# Results for point defects in crystals that contain chlorine: maximum atomic spin moment and maximum gap near the Fermi level

This section reports calculated values of the maximum atomic spin moment and maximum gap near the Fermi level for 10 point defects in crystals that contain chlorine. All calculations were carried out in GPAW 26.7.0 at the PBEsol level. The geometries were not optimized with the present method. They had been relaxed with PBE in advance.

```
crystal	crystal structure	defect	max. spin moment of an atom (μB)	max. gap near the Fermi level (eV)
KAuCl4	P2_1/c	Zn-doped, cell of 24 atoms	0.1	2.4
ScAlCl6	R-3	Hg-doped, cell of 32 atoms	0.1	2.5
Na4Br3Cl	Pm-3m	16.7% Te	0.3	2.6
Cd2HgCl6	–	Cd vacancy, sheet, cell of 26 atoms	0.1	2.8
LiYNCl	R3m	H interstitial, cell of 29 atoms	0.1	3.0
MgCl2	P4_2/mnm	S-doped, −1% biaxial strain in the (001) plane, cell of 24 atoms	0.4	3.3
PbICl	Pnma	Te-doped, cell of 24 atoms	0.3	2.0
Cs2HfCl6	Fm-3m	Te-doped, cell of 36 atoms	0.3	2.3
CaClF	Pmmn	25% Se, +1.2% biaxial strain in the (100) plane	0.3	3.8
K2NaCl3	P-3m1	Pb-doped, cell of 24 atoms	0.2	3.4
```

For the crystals considered here, the maximum gap near the Fermi level and the maximum atomic spin moment vary largely independently of each other. The crystals CaClF with 25% Se and Te-doped PbICl mark the two ends of the range in maximum gap near the Fermi level, with 3.8 eV and 2.0 eV, respectively.